Crystals that contain aluminium: Debye temperature and estimated Vickers hardness

Below are calculated values of the Debye temperature and estimated Vickers hardness for 6 crystals that contain aluminium. The method throughout was r2SCAN+D4, run in the unnamed plane-wave code.

<table>
<tr><th>crystal</th><th>structure</th><th>elastic Debye temperature (K)</th><th>estimated Vickers hardness (GPa)</th></tr>
<tr><td>Al4AsP3</td><td>Amm2</td><td>513.72</td><td>8</td></tr>
<tr><td>GaAlP2</td><td>Pmn2_1</td><td>497.34</td><td>8</td></tr>
<tr><td>GaAlSb2</td><td>Pmn2_1</td><td>283.44</td><td>5</td></tr>
<tr><td>AlAs</td><td>zinc blende</td><td>406.52</td><td>7</td></tr>
<tr><td>GaAlSb2</td><td>R3m</td><td>283.08</td><td>5</td></tr>
<tr><td>GaAlAs2</td><td>R3m</td><td>374.57</td><td>7</td></tr>
</table>

Debye temperature runs from 283.08 K for GaAlSb2 (R3m) up to 513.72 K for Al4AsP3. Estimated Vickers hardness and Debye temperature broadly go together here: a higher estimated Vickers hardness usually comes with a higher Debye temperature.